# Results for crystals of space group Cmm2: shear modulus, lattice parameter a and lattice parameter b

Below are the shear modulus, lattice parameter a and lattice parameter b of 8 crystals of space group Cmm2. They were calculated, not measured. The method was Stillinger-Weber, and the program was LAMMPS 22 Jul 2025. The mean atomic mass was taken from the formula. The calculations do not affect it.

```
crystal        shear modulus (GPa)   a (Å)  mean atomic mass (u)   b (Å)
Zn6Cd2Te2SeS5                 34.5  8.1191                    69  8.1220
Zn3CdTeSe2S                   32.8  8.2221                    78  8.2310
Zn3CdTe2S2                    30.8  8.2506                    78  8.2670
Zn3CdTe2Se2                   28.6  8.4261                    90  8.4385
ZnCd3Te2S2                    27.8  8.4352                    90  8.5412
Zn2Cd3Hg3Se8                  25.9  8.4372                   106  8.4359
ZnCd3Te2Se2                   25.1  8.6752                   102  8.7062
CdHg3Te2S2                    18.5  8.6958                   129  8.5825
```

Zn6Cd2Te2SeS5 has the highest shear modulus of the table, 34.5 GPa. CdHg3Te2S2 has the lowest, 18.5 GPa. The crystal ranked first by shear modulus is ranked last by lattice parameter a, and so on through the whole table.